This table lists the density and elastic constant C12 of 8 crystals that contain indium. All values were calculated with r2SCAN+D3(BJ) in VASP 6.6.1.

| crystal | density (g/cm³) | C12 (GPa) |
|---|---|---|
| GaInTe2 (P-6m2) | 5.50 | 18.2 |
| In2AsP (P-4m2) | 5.22 | 28.7 |
| GaInS2 (P-6m2) | 4.32 | 29.1 |
| AlGaIn2Sb4 (P3m1) | 5.33 | 34.9 |
| InSb (zinc blende) | 5.67 | 35.5 |
| GaInAs2 (P3m1) | 5.50 | 43.8 |
| InAs (zinc blende) | 5.61 | 47.5 |
| In2Au (antifluorite) | 10.17 | 62.0 |

The highest density belongs to In2Au (10.17 g/cm³). The lowest density belongs to GaInS2 (4.32 g/cm³). In most cases a higher elastic constant C12 goes with a higher density. The tendency does not always hold. For GaInS2 the elastic constant C12 is 29.1 GPa, for GaInTe2 it is 18.2 GPa. The density of GaInS2 is 4.32 g/cm³, which is lower than the 5.50 g/cm³ of GaInTe2. Among the crystals that contain gallium, 4 in all, the mean density is 5.16 g/cm³. Among the others it is 6.67 g/cm³.